## Table of minimum direct gap and formation energy for crystals of three elements

I calculated the minimum direct gap and formation energy of 10 crystals of three elements with PBE, using ABINIT 10.8.3, and collected the results in the following table.

| crystal | structure | minimum direct gap (eV) | formation energy (eV/atom) |
|---|---|---|---|
| YAlO3 | R-3c | 5.1 | -3.2612 |
| MgSiN2 | P3m1 | 1.4 | -0.8202 |
| LaGaO3 | P6_3/mmc | 2.6 | -2.5681 |
| LiInF4 | R-3m | 4.1 | -2.5446 |
| AlGa2As3 | Cm | 0.5 | -0.3950 |
| MgHg3S4 | Amm2 | 0.2 | -0.4605 |
| CdHgS2 | P3m1 | 0.2 | -0.4005 |
| AlInP2 | R3m | 1.4 | -0.4068 |
| LaAlO3 | P6_3/mmc | 3.3 | -3.0515 |
| HfTiO4 | Pc | 2.9 | -3.2374 |

AlGa2As3 had the highest formation energy of all the crystals, -0.3950 eV/atom, whereas the formation energy of YAlO3 was the lowest, -3.2612 eV/atom. I found that a larger minimum direct gap usually went together with a lower formation energy. An exception to this was LiInF4: its minimum direct gap (4.1 eV) was larger than that of HfTiO4 (2.9 eV), but its formation energy (-2.5446 eV/atom) was higher than that of HfTiO4 (-3.2374 eV/atom).